**Crystals that contain gallium and their calculated density and volume per atom**

Gathered in the table are 10 crystals that contain gallium, together with their density and volume per atom as calculated with VASP 6.6.1 using r2SCAN. The column of mean atomic masses derives from the formulas and not from the calculations.

\begin{tabular}{lrrr}
\hline
crystal & density (g/cm³) & mean atomic mass (u) & volume per atom (Å³) \\
\hline
GaIn3As4 (Amm2) & 5.481 & 89.23 & 27.04 \\
GaSb3 (Fm-3m) & 7.146 & 108.75 & 25.27 \\
Ga5CuSe8 (P-42m) & 5.168 & 74.57 & 23.96 \\
GaBSb2 (P-4m2) & 5.801 & 81.01 & 23.19 \\
GaAl3As4 (Amm2) & 4.089 & 56.29 & 22.86 \\
GaCuSe2 (I-42d) & 5.541 & 72.80 & 21.82 \\
Ga4P3N (Cm) & 4.510 & 48.23 & 17.75 \\
GaBAs2 (I-42d) & 5.388 & 57.59 & 17.75 \\
Ga4P3N (I-42m) & 4.541 & 48.23 & 17.63 \\
GaP (rock salt) & 4.997 & 50.35 & 16.73 \\
\hline
\end{tabular}

In most of these crystals a higher density is matched by a higher mean atomic mass, although this holds as a tendency rather than a rule. A counterexample is provided by Ga4P3N (I-42m), whose density is higher than that of GaAl3As4 (4.541 g/cm³ against 4.089 g/cm³) while its mean atomic mass is lower (48.23 u against 56.29 u). The lower density of GaAl3As4 compared with Ga4P3N (I-42m), despite its heavier atoms, follows from the space those atoms occupy, which amounts to 22.86 Å³ per atom against 17.63 Å³. Although the densities of GaIn3As4 (5.481 g/cm³) and GaBAs2 (5.388 g/cm³) are almost equal, their mean atomic masses differ markedly, at 89.23 u and 57.59 u. For the 3 crystals that contain phosphorus, the mean density comes to 4.683 g/cm³, and for the remaining crystals to 5.516 g/cm³. GaAl3As4 has the lowest density in the table, 4.089 g/cm³, whereas that of GaSb3, 7.146 g/cm³, is the highest.